A look at formation energy and mean nearest-neighbour distance in crystals of three elements

Here are 17 crystals of three elements, with their formation energy and mean nearest-neighbour distance as calculated with PET-OMat-S using UPET. The mean atomic mass is not a result of the calculations. It follows directly from the chemical formula.

| crystal | structure | formation energy (eV/atom) | mean nearest-neighbour distance (Å) | mean atomic mass (u) |
|---|---|---|---|---|
| GeSn2N4 | P2_1/m | 0.1699 | 1.940 | 52.3 |
| AlGa2N3 | C2/m | -0.4299 | 2.082 | 34.7 |
| ZrMo5N6 | P-3m1 | -0.4152 | 2.159 | 54.6 |
| Zr2Ti3N5 | Immm | -1.7456 | 2.164 | 39.6 |
| Zr4VN5 | R-3m | -1.6267 | 2.241 | 48.6 |
| MgGeP2 | I-42d | -0.3218 | 2.405 | 39.7 |
| Ga7As3P4 | R3m | -0.3726 | 2.405 | 59.8 |
| FeCoNi2 | F-43m | 0.0286 | 2.438 | 58.0 |
| VPdSi2 | Pmc2_1 | -0.3884 | 2.462 | 53.4 |
| AlCo2Ni | C2/m | -0.2112 | 2.465 | 50.9 |
| HfNiSi | half-Heusler | -0.8073 | 2.498 | 88.4 |
| Mg5PbS6 | P3m1 | -1.2237 | 2.498 | 43.4 |
| Ti2CoCu | Pm | -0.2151 | 2.549 | 54.6 |
| AlCuIr | P3m1 | -0.2364 | 2.552 | 94.2 |
| Nb4AsP3 | Pmm2 | -0.9007 | 2.558 | 67.4 |
| Pb2TeSe | Cm | -0.4835 | 3.120 | 155.2 |
| La2ZnAg | P4/mmm | -0.3059 | 3.263 | 112.8 |

GeSn2N4 tops the list for formation energy with 0.1699 eV/atom, while Zr2Ti3N5 comes last with -1.7456 eV/atom. No clear pattern links formation energy and mean atomic mass among these crystals.